Runs in CP2K 2026.2 with optB88-vdW gave the minimum direct gap and mean nearest-neighbour distance of the 6 crystals of space group R3m that contain iodine listed in the table. The column for mean atomic mass came from the chemical formula alone, not from any calculation.

| crystal | minimum direct gap (eV) | mean nearest-neighbour distance (Å) | mean atomic mass (u) |
|---|---|---|---|
| SrPbSbI | 1.4 | 3.232 | 135.9 |
| PbIBr | 2.4 | 3.168 | 138.0 |
| SrPbAsI | 1.5 | 3.105 | 124.2 |
| SrPbPI | 1.6 | 3.050 | 113.2 |
| YAgI2F2 | 0.7 | 2.534 | 81.4 |
| LiYI2F2 | 1.4 | 2.469 | 64.6 |

The table showed a tendency for the mean atomic mass to be higher in crystals whose mean nearest-neighbour distance was larger. Against this tendency, the mean atomic mass of SrPbSbI (135.9 u) was lower than that of PbIBr (138.0 u), even though SrPbSbI had the larger mean nearest-neighbour distance (3.232 Å against 3.168 Å). Down the group, step by step, the mean nearest-neighbour distance went up without exception: SrPbPI 3.050 Å, SrPbAsI 3.105 Å, SrPbSbI 3.232 Å.